Calculated density of states near the Fermi level and work function of films with (11-20) faces

The following table contains calculated density of states near the Fermi level and work function for 7 films with (11-20) faces. The calculations used optB88-vdW as implemented in CP2K. Before these calculations, the structures had been relaxed with r2SCAN.

| crystal | crystal structure | film | DOS within 0.2 eV of the Fermi level (states/eV per atom) | work function (eV) |
|---|---|---|---|---|
| ZrNbC2(11-20) | R-3m | 9.6 Å | 0.39 | 3.744 |
| TaN(11-20) | WC type | 5.9 Å | 0.58 | 4.689 |
| MgZr(11-20) | R-3m | 10.6 Å | 0.99 | 3.606 |
| YB2(11-20) | P6/mmm | 11.5 Å | 0.39 | 3.166 |
| ZrHfTiN3(11-20) | P3m1 | 7.8 Å | 0.53 | 3.417 |
| RuMo(11-20) | WC type | 6.8 Å | 1.18 | 4.170 |
| TaSiC2(11-20) | R3m | 8.0 Å | 0.24 | 4.426 |

The density of states near the Fermi level does not vary in any consistent way with the work function among these crystals.